The table below lists the gap between filled and empty levels, maximum atomic spin moment, distance to the site's neighbours and change in volume per atom of 8 point defects in crystals that contain scandium. All values were calculated with PBE in VASP.

```
crystal,crystal structure,defect,gap between filled and empty levels (eV),max. spin moment of an atom (μB),mean distance to neighbours (Å),change in volume (%)
ScN,zinc blende,"S-doped, cell of 32 atoms",0.00,0.057,2.465,3.197
ScAlGa2O6,R3,"Hg-doped, cell of 40 atoms",0.00,0.123,2.298,4.583
Y3ScO6,R3,"Hf-doped, cell of 30 atoms",0.00,0.193,2.137,-1.056
CsKScAgCl6,F-43m,"Mg-doped, cell of 40 atoms",0.00,0.248,2.573,-1.589
YScAl4N6,Cm,5.56% C,0.47,0.307,1.989,0.742
YScTa2O8,P2,"P-doped, cell of 24 atoms",0.36,0.317,2.455,3.390
ScGaO3,R3c,8.33% N,0.69,0.519,2.144,1.409
LaScSi2O7,C2,4.76% N,1.09,0.532,1.719,0.893
```

Where the maximum atomic spin moment is larger, the gap between filled and empty levels is usually larger too. P-doped YScTa2O8 and YScAl4N6 with 5.56% C form an exception. The maximum atomic spin moment of P-doped YScTa2O8 (0.317 μB) is larger than that of YScAl4N6 with 5.56% C (0.307 μB). Even so, the gap between filled and empty levels of P-doped YScTa2O8 (0.36 eV) is smaller than that of YScAl4N6 with 5.56% C (0.47 eV).